Calculated bulk moduli of crystals that contain calcium

Bulk moduli, calculated with r2SCAN in the unnamed code, for 6 crystals that contain calcium. Values are below. Mean atomic mass is not a calculated result. It follows from the formula.

```
crystal         structure  bulk modulus (GPa)  mean atomic mass (u)
Ca3SnH2              Cmcm                  38                 40.16
CsCaF3   cubic perovskite                  55                 46.00
CaZnF4             I4_1/a                  78                 30.24
Ca2ZnN2            I4/mmm                  87                 34.71
CaZrN2               R-3m                 175                 39.83
CaTiO3               Pnma                 191                 27.19
```

Most crystals here follow one pattern. The higher the bulk modulus, the lower the mean atomic mass. A few break it. Compare CaZrN2 and CaZnF4. CaZrN2 has the higher bulk modulus, 175 GPa against 78 GPa. But its mean atomic mass is higher, 39.83 u against 30.24 u.